Listed here are 7 crystals that contain palladium together with their mean nearest-neighbour distance and maximum zone-centre phonon frequency without LO shift, which were computed with HISS using the unnamed code.

| crystal | mean nearest-neighbour distance (Å) | max. phonon at Γ, no LO shift (cm⁻¹) |
|---|---|---|
| TaPd (CsCl type) | 2.7764 | 96 |
| In2Pd (antifluorite) | 2.7621 | 153 |
| Y3Zn2Pd (P4/mmm) | 3.0621 | 171 |
| PdSnBr6 (R-3) | 2.5793 | 200 |
| CuPd (CsCl type) | 2.5990 | 210 |
| NiCuPd4Sn2 (Pmmm) | 2.6915 | 220 |
| Pd4SiGe (P4/mmm) | 2.4615 | 362 |

There is a general tendency for the mean nearest-neighbour distance to be smaller in crystals whose maximum zone-centre phonon frequency without LO shift is higher. This is not without exceptions. NiCuPd4Sn2, whose maximum zone-centre phonon frequency without LO shift of 220 cm⁻¹ is higher than that of PdSnBr6 (200 cm⁻¹), has a mean nearest-neighbour distance of 2.6915 Å, which is larger than the 2.5793 Å of PdSnBr6. Among the entries, Pd4SiGe has the highest maximum zone-centre phonon frequency without LO shift at 362 cm⁻¹, while TaPd has the lowest, at 96 cm⁻¹.